Outward shift of the neighbours, defect formation energy, maximum shift of a host atom and gap between filled and empty levels for a set of point defects in crystals that contain nitrogen

This table contains 11 point defects in crystals that contain nitrogen. Their outward shift of the neighbours, defect formation energy, maximum shift of a host atom and gap between filled and empty levels were computed with PBE in CP2K.

```
crystal     crystal structure                                               defect  mean outward shift of neighbours (Å)  defect formation energy (eV)  max. shift of a host atom (Å)  gap between filled and empty levels (eV)
ScAlGa2N4               P-42m                  Al-on-Ga antisite, cell of 32 atoms                                -0.065                          -1.8                           0.07                                     2.457
Ge3N4                    P31c            N vacancy (site 4 of 4), cell of 27 atoms                                -0.079                           2.5                           0.08                                     0.000
Si3N4                   I-43d                          N vacancy, cell of 27 atoms                                -0.059                           3.5                           0.08                                     0.000
ScAl2InN4                P2/m    In-on-Al antisite (site 1 of 2), cell of 32 atoms                                 0.129                           4.0                           0.13                                     1.675
Sc2AlGaN4              P4/mmm                  Al-on-Sc antisite, cell of 32 atoms                                -0.082                           1.3                           0.15                                     0.217
GaInN2                   P3m1  N vacancy (next to 1 Ga and 3 In), cell of 35 atoms                                -0.069                           1.3                           0.18                                     0.000
Si2Ge3SnN8               Imm2                  Sn-on-Si antisite, cell of 28 atoms                                 0.180                           4.1                           0.23                                     1.696
SiGe5N8                    Pm            N vacancy (site 1 of 8), cell of 27 atoms                                -0.089                           2.3                           0.27                                     0.000
AlGaIn2N4                  Cm            N vacancy (site 6 of 8), cell of 31 atoms                                 0.061                           2.6                           0.41                                     0.000
Si2GeN4                  Imma           Si vacancy (4-fold site), cell of 27 atoms                                 0.310                           9.0                           0.43                                     0.000
In4AsN3                 P-43m                         In vacancy, cell of 31 atoms                                -0.777                           1.6                           2.23                                     0.000
```

In most cases, the outward shift of the neighbours is larger where the defect formation energy is higher. An exception is formed by the N vacancy in SiGe5N8 and the Al-on-Ga antisite in ScAlGa2N4: the N vacancy in SiGe5N8 has the higher defect formation energy (2.3 eV against -1.8 eV), yet its outward shift of the neighbours is smaller (-0.089 Å against -0.065 Å). The energies listed are for neutral defects, the atoms being exchanged with the pure elements.